Table of band gap and electron affinity for films with (110) faces

The following data cover 10 films with (110) faces. For each, the table gives the band gap and electron affinity, calculated with PBE0@PBE in GPAW 26.7.0. Before these calculations, the structures had been relaxed with another method, PBEsol.

```
crystal,crystal structure,film,band gap (eV),electron affinity (eV)
Rb4HCl3(110),P4/mmm,6.5 Å,4.558,0.511
MgO(110),rock salt,13.4 Å,4.452,1.919
SiC(110),zinc blende,"6.2 Å, H-capped",4.083,2.071
MgCdTe2(110),I-42d,6.9 Å,3.308,3.016
ZnTe(110),zinc blende,13.0 Å,3.287,2.743
ZnCdTe2(110),I-42d,6.7 Å,3.003,3.079
InAlN2(110),I-42d,8.3 Å,2.706,3.756
ZnSe2(110),Pa-3,8.8 Å,2.554,3.605
SiTe2(110),I-42d,11.1 Å,2.287,4.007
InN(110),–,"11 Å, In at the surface",1.412,4.833
```

Broadly, the electron affinity moves against the band gap: a larger band gap mostly goes with a smaller electron affinity. One exception is MgCdTe2(110). Its band gap is larger than that of ZnTe(110) (3.308 eV against 3.287 eV), yet its electron affinity is larger (3.016 eV against 2.743 eV). The electron affinity ranges from 0.511 eV for Rb4HCl3(110) to 4.833 eV for InN(110).